Calculated density and formation energy of crystals of space group I-4 that contain selenium

For 13 crystals of space group I-4 that contain selenium, the following table gives the density and formation energy as calculated with PET-MAD-S 1.6 in UPET 0.3.1. We take the mean atomic mass directly from the formula rather than from the calculations.

| crystal | density (g/cm³) | mean atomic mass (u) | formation energy (eV/atom) |
|---|---|---|---|
| Li2CdSiSe4 | 4.024 | 58.8 | -0.973 |
| Cu2HgSnSe4 | 6.395 | 95.3 | -0.325 |
| AlGaAg2Se4 | 5.273 | 78.5 | -0.643 |
| Cu2GePbSe4 | 5.915 | 90.4 | -0.265 |
| Au2GePbSe4 | 7.307 | 123.7 | -0.129 |
| Li2GePbSe4 | 4.535 | 76.2 | -0.773 |
| SrLa4HgSe8 | 6.432 | 105.4 | -2.013 |
| K2CdSiSe4 | 3.719 | 66.8 | -1.026 |
| Hg5Te4Se | 7.698 | 159.2 | -0.217 |
| LiZnPSe4 | 3.985 | 59.9 | -0.627 |
| Ag2GePbSe4 | 5.826 | 101.4 | -0.277 |
| In2CdSe4 | 5.324 | 94.0 | -0.737 |
| CaAlGaSe4 | 3.990 | 64.7 | -1.246 |

On the whole, the mean atomic mass rises with the density, with some exceptions. Li2CdSiSe4 and K2CdSiSe4 go against this tendency: Li2CdSiSe4 has the higher density (4.024 g/cm³ against 3.719 g/cm³), yet its mean atomic mass is lower (58.8 u against 66.8 u). Heavier atoms alone would make K2CdSiSe4 denser than Li2CdSiSe4. The larger room they take up, 29.836 Å³ per atom compared with 24.255 Å³, reverses this and makes K2CdSiSe4 the less dense of the two.